## Notes on crystals of space group Amm2 that contain germanium: lattice parameters b

We look at 6 crystals of space group Amm2 that contain germanium in this table. The lattice parameters b were calculated with r2SCAN+rVV10, using VASP. The column for mean atomic mass needs no calculation. The formula gives it directly.

```
crystal    mean atomic mass (u)  b (Å)
V2Si3Ge                   43.13  4.465
CuAgGe4N6                 45.50  3.125
Mo2Si3Ge                  58.13  4.568
Ge2SeS                    64.07  3.934
Ta2Si3Ge                  86.46  4.663
W2Si3Ge                   87.43  4.573
```

The lattice parameter b spans a range from 3.125 Å for CuAgGe4N6 to 4.663 Å for Ta2Si3Ge. Crystals with a larger lattice parameter b tend to have a higher mean atomic mass as well. Take V2Si3Ge and CuAgGe4N6. The lattice parameter b of V2Si3Ge is larger, 4.465 Å against 3.125 Å. But its mean atomic mass is lower, 43.13 u against 45.50 u. Here is a pair with almost the same lattice parameter b: Mo2Si3Ge at 4.568 Å, W2Si3Ge at 4.573 Å. The mean atomic mass tells them apart. It is 58.13 u for Mo2Si3Ge and 87.43 u for W2Si3Ge.